## Calculated band gaps of crystals of three elements

Calculated with LDA in GPAW 26.7.0, the band gaps of 14 crystals of three elements are collected in the table below. Relaxation of the crystal structures had been done beforehand with PBEsol. The mean atomic mass is not a calculated result but follows from the formula. Band gaps calculated with LDA are usually smaller than measured ones.

\begin{tabular}{lrrr}
\hline
crystal & structure & band gap (eV) & mean atomic mass (u) \\
\hline
BC2N & P222\_1 & 2.1 & 12.2 \\
MgAl2O4 & Imma & 4.7 & 20.3 \\
Al6MoO12 & R-3 & 2.4 & 23.7 \\
Mg2NCl & R-3m & 2.4 & 24.5 \\
NbSi5C6 & P3m1 & 0.0 & 25.4 \\
In2Ge2O7 & C2/m & 1.9 & 44.3 \\
Ga2SnO4 & Ama2 & 2.9 & 46.0 \\
ScTaO4 & Cmmm & 2.5 & 48.3 \\
Al2SbP & P-4m2 & 0.5 & 51.7 \\
Ce2ZrO6 & P-3m1 & 1.8 & 51.9 \\
AlGa5As6 & Pm & 0.5 & 68.8 \\
Ru2SiGe & Pmn2\_1 & 0.0 & 75.7 \\
Ge2SnTe3 & P-3m1 & 0.2 & 107.8 \\
SnPb3Te4 & R3m & 0.0 & 156.3 \\
\hline
\end{tabular}

Averaged over the 6 crystals that contain oxygen, the band gap comes to 2.7 eV. For the others the mean is 0.7 eV. In general, a larger band gap goes with a lower mean atomic mass in this table. The tendency does not hold for Ce2ZrO6 and NbSi5C6. Of the two, Ce2ZrO6 has the larger band gap (1.8 eV against 0.0 eV), while its mean atomic mass is higher: 51.9 u against 25.4 u.